## A table of volume per atom and formation energy for crystals that contain niobium

I ran PBE calculations in CP2K 2026.2 for 19 crystals that contain niobium, and the table below gives the volume per atom and formation energy that came out of them.

| crystal | structure | volume per atom (Å³) | formation energy (eV/atom) |
|---|---|---|---|
| Hf3NbC4 | R-3m | 12.026 | −0.9778 |
| NbSi5Ge3C3 | P3m1 | 14.877 | 0.1603 |
| NbAg2BiO6 | R3 | 14.434 | −1.1378 |
| Nb4C4N | Cm | 12.161 | −0.2758 |
| NbSbTe8 | P422 | 35.784 | −0.0534 |
| Sr2ZrNbO6 | C2/m | 13.955 | −3.0348 |
| HfNb3Se8 | Cmmm | 24.535 | −0.7751 |
| Hf2NbC3 | Immm | 12.053 | −0.9412 |
| HfTiNbN3 | P3m1 | 10.738 | −1.5279 |
| Ti2TaNbRu4 | P4/mmm | 15.398 | −0.5010 |
| NbMo3N4 | P-6m2 | 10.383 | −0.5872 |
| K6NbSbSe8 | R3 | 34.043 | −0.9958 |
| HfNbSi2 | R-3m | 18.026 | −0.4557 |
| TaNbC2 | P-6 | 12.205 | −0.1401 |
| TiNbPb2O6 | P4/mmm | 13.228 | −2.1555 |
| TaNbP2 | Fmm2 | 15.985 | −1.0033 |
| Nb2O5 | P2/m | 14.202 | −2.6229 |
| TaNb2P3 | Fdd2 | 15.968 | −1.0224 |
| TiNb3Se8 | C2/m | 22.626 | −0.7307 |

The volume per atom ranges from 10.383 Å³ for NbMo3N4 up to 35.784 Å³ for NbSbTe8. The formation energy and the volume per atom do not seem to be connected in any obvious way here. The 3 crystals that contain selenium have a mean volume per atom of 27.068 Å³, while the others average 15.089 Å³. A similar formation energy does not guarantee a similar volume per atom: K6NbSbSe8 and TaNbP2 have formation energies of −0.9958 eV/atom and −1.0033 eV/atom but volumes per atom of 34.043 Å³ and 15.985 Å³.